## Band gap, density and volume per atom computed for crystals of space group Fm-3m

VASP was used to calculate band gap, density and volume per atom at the r2SCAN level for 16 crystals of space group Fm-3m, and the table reports the values obtained. Unlike the other quantities, the mean atomic mass requires no calculation of the crystal. It is fixed by the formula.

<table>
<tr><th>crystal</th><th>band gap (eV)</th><th>mean atomic mass (u)</th><th>density (g/cm³)</th><th>volume per atom (Å³)</th></tr>
<tr><td>Cs3K</td><td>0.0</td><td>109.5</td><td>1.7</td><td>107.80</td></tr>
<tr><td>Rb3Sb</td><td>1.0</td><td>94.5</td><td>3.6</td><td>43.35</td></tr>
<tr><td>Tl2SnI6</td><td>0.2</td><td>143.2</td><td>5.7</td><td>41.46</td></tr>
<tr><td>Cs2NaLaBr6</td><td>4.6</td><td>90.7</td><td>3.9</td><td>38.86</td></tr>
<tr><td>NaTlCl3</td><td>1.1</td><td>66.7</td><td>3.3</td><td>33.63</td></tr>
<tr><td>ScTaPb2Se6</td><td>0.0</td><td>111.4</td><td>6.9</td><td>26.77</td></tr>
<tr><td>Cs2TeBrF6</td><td>0.0</td><td>58.7</td><td>4.0</td><td>24.67</td></tr>
<tr><td>NbAg3</td><td>0.0</td><td>104.1</td><td>10.0</td><td>17.27</td></tr>
<tr><td>Nb6AlSnC2</td><td>0.0</td><td>72.7</td><td>7.5</td><td>16.11</td></tr>
<tr><td>Ba2TaBiO6</td><td>3.0</td><td>76.1</td><td>7.9</td><td>15.95</td></tr>
<tr><td>LaTaSn2O6</td><td>1.6</td><td>65.3</td><td>6.8</td><td>15.92</td></tr>
<tr><td>K2NiF6</td><td>2.4</td><td>27.9</td><td>3.2</td><td>14.32</td></tr>
<tr><td>Na3ScF6</td><td>6.6</td><td>22.8</td><td>2.7</td><td>14.22</td></tr>
<tr><td>BaSrHf2O6</td><td>4.3</td><td>67.8</td><td>8.0</td><td>14.14</td></tr>
<tr><td>BaNb2PbO6</td><td>0.0</td><td>62.6</td><td>7.7</td><td>13.57</td></tr>
<tr><td>Ca2GaOsO6</td><td>0.7</td><td>43.6</td><td>6.2</td><td>11.62</td></tr>
</table>

Crystals with a larger volume per atom mostly have a higher mean atomic mass as well. Compare Cs2TeBrF6 (volume per atom 24.67 Å³, mean atomic mass 58.7 u) with BaSrHf2O6 (volume per atom 14.14 Å³, mean atomic mass 67.8 u). Here the crystal with the larger volume per atom has the lower mean atomic mass.